**On the refractive index and band gap of crystals of two elements**

What follows is a table of 14 crystals of two elements together with their refractive index and band gap. The values are not measured but calculated, using PBE as implemented in Quantum ESPRESSO 7.5. Calculations with PBE commonly underestimate band gaps compared with measurement.

| crystal | long-wavelength refractive index | band gap (eV) |
|---|---|---|
| GaP (zinc blende) | 3.3 | 1.562 |
| BeS (zinc blende) | 2.3 | 3.149 |
| ZrO2 (P2_1/c) | 2.3 | 3.683 |
| LiI (NiAs type) | 2.0 | 4.234 |
| CaS (zinc blende) | 1.9 | 3.651 |
| TlF (zinc blende) | 1.8 | 3.184 |
| RbI (rock salt) | 1.6 | 3.772 |
| GaF3 (R-3c) | 1.5 | 4.641 |
| ScF3 (ReO3 type) | 1.5 | 6.179 |
| SiO2 (Fd-3m) | 1.4 | 5.419 |
| RbF (rock salt) | 1.4 | 5.540 |
| KF (rock salt) | 1.4 | 6.001 |
| NaF (rock salt) | 1.4 | 6.023 |
| RbF (zinc blende) | 1.3 | 4.691 |

- Comparing the refractive index with the band gap, one finds that a higher refractive index goes with a smaller band gap in most of the table.
- A departure from this tendency is seen for ScF3 and RbF (zinc blende). Of the two, ScF3 has the higher refractive index, 1.5 compared with 1.3, whereas its band gap, 6.179 eV, is larger than the 4.691 eV of RbF (zinc blende).
- The highest refractive index in the table belongs to GaP and the lowest to RbF (zinc blende), the two values being 3.3 and 1.3.